## Computed volume per atom and minimum direct gap for crystals of space group Cmmm that contain oxygen

The table below lists the volume per atom and minimum direct gap of 7 crystals of space group Cmmm that contain oxygen. All values were calculated with PBE in the unnamed code.

```
crystal,volume per atom (Å³),minimum direct gap (eV)
NaLaTi2O6,11.9,2.01
NbInO4,12.7,2.00
WMoO6,15.3,0.28
TaInO4,12.8,2.46
SnSiO4,10.2,1.83
NaLaHf2O6,13.7,3.27
ZrTi3O8,11.2,2.07
```

For these crystals, the minimum direct gap was not a useful guide to the volume per atom, as the two showed no clear relation. Of the crystals in the table, WMoO6 had the largest volume per atom, at 15.3 Å³, and SnSiO4 the smallest, at 10.2 Å³.

As is usual for PBE, volumes came out slightly large and densities therefore slightly low.